Each of the 18 point defects in crystals that contain sulfur in the table was calculated with r2SCAN+D3(BJ) in VASP, and the rows give the resulting substitution energy and distance to the site's neighbours.

```
crystal    crystal structure                      defect  substitution energy (eV)  mean distance to neighbours (Å)
NbWSe3S                 P3m1  Mo-doped, cell of 24 atoms                      −0.4                           2.5398
ScAgP2S6               P-31c  La-doped, cell of 40 atoms                      −0.3                           2.9057
Pd3P2S8                P-3m1  Si-doped, cell of 26 atoms                       0.0                           2.1273
PtSnSe2S2               P2/m  Rh-doped, cell of 24 atoms                       0.1                           2.4562
NbMoSe2S2               P3m1   W-doped, cell of 24 atoms                       0.3                           2.4776
NbWS4                  P-6m2  Re-doped, cell of 24 atoms                       0.6                           2.3956
GaInSeS                  R3m  Cl-doped, cell of 32 atoms                       0.8                           2.7276
NbW3Se6S2               P3m1  Te-doped, cell of 36 atoms                       0.9                           2.7049
Zn3In2S6                P3m1  Cu-doped, cell of 33 atoms                       0.9                           2.2948
Pt4Se5S3                P3m1   I-doped, cell of 36 atoms                       1.0                           2.7708
Zr2HfS6                P-3m1  Ti-doped, cell of 36 atoms                       1.2                           2.4677
TaS2               CdI2 type   P-doped, cell of 27 atoms                       1.4                           2.4426
MoSnS4                 P-6m2  Bi-doped, cell of 24 atoms                       1.6                           2.6493
TaWSe2S2                P3m1   P-doped, cell of 24 atoms                       1.8                           2.4086
W2Mo2TeS7               P3m1   N-doped, cell of 36 atoms                       2.0                           2.0096
Ga4TeSe2S               P3m1  Sb-doped, cell of 32 atoms                       2.1                           2.5998
ZrHfTeS3                P3m1  Nb-doped, cell of 24 atoms                       2.6                           2.5208
WS2                 P6_3/mmc  Li-doped, cell of 24 atoms                       4.0                           2.4522
```

In the distance to the site's neighbours column, the top value is found for La-doped ScAgP2S6 and the bottom value for N-doped W2Mo2TeS7, 2.9057 Å and 2.0096 Å respectively. Sorting by substitution energy does not put the distance to the site's neighbours values into any recognisable order. All defects considered here are neutral. Their energies refer to atoms exchanged with the pure elements.